Calculated volume per atom, density and formation energy, crystals of space group F-43m

For 12 crystals of space group F-43m, the volume per atom, density and formation energy were calculated with r2SCAN using the unnamed plane-wave code. The results are tabulated below. Mean atomic masses were taken from the formulas, not from the calculations.

| crystal | volume per atom (Å³) | density (g/cm³) | mean atomic mass (u) | formation energy (eV/atom) |
|---|---|---|---|---|
| TiNi4SiO8 | 9.79 | 5.314 | 31 | -2.0221 |
| Mg4TiSiO8 | 9.95 | 3.589 | 22 | -3.0813 |
| TiNi4GeO8 | 10.11 | 5.672 | 35 | -1.8012 |
| TiNi4SnO8 | 10.68 | 5.881 | 38 | -1.7486 |
| TiNi4PbO8 | 10.98 | 6.674 | 44 | -1.5879 |
| LaZrAlPbO6 | 12.45 | 7.470 | 56 | -3.0821 |
| BaSrTiNbO6 | 12.92 | 5.934 | 46 | -3.2860 |
| Cu8SeO3 | 15.16 | 5.800 | 53 | -0.2451 |
| Na2CdSi | 20.36 | 3.802 | 47 | -0.0144 |
| Mg2TlCd | 23.47 | 6.462 | 91 | 0.0790 |
| HgSO4 | 24.98 | 3.286 | 49 | -0.9273 |
| In5AuSe8 | 26.41 | 6.300 | 100 | -0.5981 |

- Of the crystals in the table, In5AuSe8 had the largest volume per atom (26.41 Å³) and TiNi4SiO8 the smallest volume per atom (9.79 Å³).
- The table showed a tendency for the mean atomic mass to be higher in crystals whose volume per atom was larger.
- Against this tendency, the mean atomic mass of Na2CdSi (47 u) was lower than that of LaZrAlPbO6 (56 u), even though Na2CdSi had the larger volume per atom (20.36 Å³ against 12.45 Å³).
- With one element replaced by the next one down its group, the volume per atom went up each time (TiNi4SiO8 9.79 Å³, TiNi4GeO8 10.11 Å³, TiNi4SnO8 10.68 Å³, TiNi4PbO8 10.98 Å³).